The mean nearest-neighbour distance and work function of 8 films that contain sulfur are tabulated below. I obtained them from calculations with PBEsol, carried out in GPAW.

| crystal | crystal structure | film | mean nearest-neighbour distance (Å) | work function (eV) |
|---|---|---|---|---|
| Y2ScS3(001) | – | 8 Å, Y at the surface | 2.564 | 2.484 |
| Ta2S5(010) | Pmmn | 22.5 Å | 2.266 | 5.398 |
| LiNbS2(11-20) | P6_3/mmc | 5.0 Å | 2.409 | 4.352 |
| NbS2(001) | rutile | 6.6 Å | 2.337 | 5.197 |
| ScIn2S3(001) | – | 8 Å, In at the surface | 2.611 | 4.491 |
| PdSeS(001) | P2_1/c | 8.7 Å | 2.273 | 4.825 |
| Hf2S(10-10) | P6_3/mmc | 11.6 Å | 2.560 | 3.965 |
| PbS(110) | rock salt | 10.4 Å | 2.828 | 4.248 |

The data show an inverse link between work function and mean nearest-neighbour distance, although some crystals may not follow it. Not every crystal fits. Compared with Hf2S(10-10), ScIn2S3(001) has a larger work function (4.491 eV versus 3.965 eV) but a larger mean nearest-neighbour distance (2.611 Å versus 2.560 Å). The work function ranges from 2.484 eV for Y2ScS3(001) to 5.398 eV for Ta2S5(010).